Table of mean nearest-neighbour distance and band gap for crystals of three elements

Calculations with SOGGA in VASP give the mean nearest-neighbour distance and band gap listed below for 9 crystals of three elements.

| crystal | structure | mean nearest-neighbour distance (Å) | band gap (eV) |
|---|---|---|---|
| LaLuO3 | P-6m2 | 2.2848 | 1.74 |
| BaTiO3 | P4mm | 2.0891 | 1.82 |
| Zr4CN2 | I-4m2 | 2.2428 | 0.00 |
| YTaO4 | P2/c | 1.9759 | 3.97 |
| Mg3BeSe4 | P-43m | 2.3736 | 2.58 |
| ScTaO4 | P2/c | 1.9532 | 4.09 |
| InCuSe2 | I-42d | 2.4407 | 0.00 |
| Cu2AuSn | Amm2 | 2.6703 | 0.00 |
| TiPdGe | P-62m | 2.5427 | 0.00 |

The mean nearest-neighbour distance broadly runs against the band gap: where the band gap is larger, the mean nearest-neighbour distance is mostly smaller. The tendency does not hold for every pair. For Mg3BeSe4, the band gap is larger than for Zr4CN2 (2.58 eV and 0.00 eV), but the mean nearest-neighbour distance is larger (2.3736 Å and 2.2428 Å). The 4 crystals that contain oxygen have a mean band gap of 2.91 eV, while the others have a mean of 0.52 eV.